## Elastic constant C44, Poisson's ratio and minimum optical phonon frequency in a set of crystals of space group P3m1

This table collects PET-OMAD-S results for the elastic constant C44, Poisson's ratio and minimum optical phonon frequency of 7 crystals of space group P3m1. I performed the calculations with UPET.

| crystal | C44 (GPa) | Poisson's ratio | min. optical phonon at Γ (cm⁻¹) |
|---|---|---|---|
| AlWCN | 25.0 | 0.3901 | 110 |
| Mg2CdHgTe4 | 9.9 | 0.3612 | 18 |
| GeSnPb4 | 10.2 | 0.3585 | 13 |
| Ga5InAs5N | 30.5 | 0.3578 | 34 |
| ZnHgSe2 | 17.6 | 0.3444 | 31 |
| AlGaInN3 | 64.6 | 0.2942 | 87 |
| TaNbC2 | 186.7 | 0.2855 | 68 |

Crystals with a higher elastic constant C44 tend to have a higher minimum optical phonon frequency as well. Compare TaNbC2 and AlWCN. The elastic constant C44 of TaNbC2 is higher (186.7 GPa against 25.0 GPa), but its minimum optical phonon frequency is lower (68 cm⁻¹ against 110 cm⁻¹), contrary to the tendency.